Listed below are 8 crystals of space group R-3m that contain sulfur with their electronic permittivity and longitudinal speed of sound. All values were calculated with PBEsol in VASP.

| crystal | electronic relative permittivity | longitudinal speed of sound (km/s) |
|---|---|---|
| NaLuS2 | 5.5 | 4.4 |
| KYS2 | 5.0 | 5.2 |
| NaBiS2 | 8.6 | 3.9 |
| NaYS2 | 5.4 | 5.2 |
| RbYS2 | 5.0 | 4.8 |
| CsBiS2 | 8.0 | 3.5 |
| LiYS2 | 6.2 | 5.3 |
| Li4SeS | 4.2 | 5.8 |

Where the longitudinal speed of sound is higher, the electronic permittivity is mostly lower. An exception is seen with LiYS2 and RbYS2: LiYS2 has the higher longitudinal speed of sound (5.3 km/s against 4.8 km/s), yet its electronic permittivity (6.2) is higher than that of RbYS2 (5.0). A mean longitudinal speed of sound of 5.1 km/s is found for the 4 crystals that contain yttrium, compared with 4.4 km/s for the rest.